## Crystals of three elements: shear modulus, longitudinal speed of sound, Poisson's ratio and elastic constant C12

Given: the shear modulus, longitudinal speed of sound, Poisson's ratio and elastic constant C12 of 9 crystals of three elements, as calculated with MACE-MPA-0 in MACE.

```
crystal       structure  shear modulus (GPa)  longitudinal speed of sound (km/s)  Poisson's ratio  C12 (GPa)
Ti3Nb2N5           R-3m                  140                                 8.4             0.28      169.9
VRuSi      half-Heusler                   57                                 6.4             0.36      148.6
GaInO3              R-3                   72                                 6.3             0.32      139.1
TiAlCu             I4mm                   66                                 6.4             0.28       96.3
LiYCu4            F-43m                   31                                 4.3             0.31       56.1
Ga3In5Au4         P-43m                   14                                 2.8             0.39       48.5
MnNiS2             R-3m                   39                                 5.2             0.29       45.0
In2CuSn3       P6_3/mmc                   11                                 2.9             0.38       36.9
NbCu3S4           P-43m                   24                                 4.2             0.25       15.4
```

- Of these, Ti3Nb2N5 has the highest shear modulus (140 GPa) and In2CuSn3 the lowest shear modulus (11 GPa).
- Crystals with a higher longitudinal speed of sound mostly have a higher shear modulus.
- An exception: VRuSi has a higher longitudinal speed of sound than GaInO3 (6.4 km/s against 6.3 km/s), and still its shear modulus of 57 GPa is lower than that of GaInO3, 72 GPa.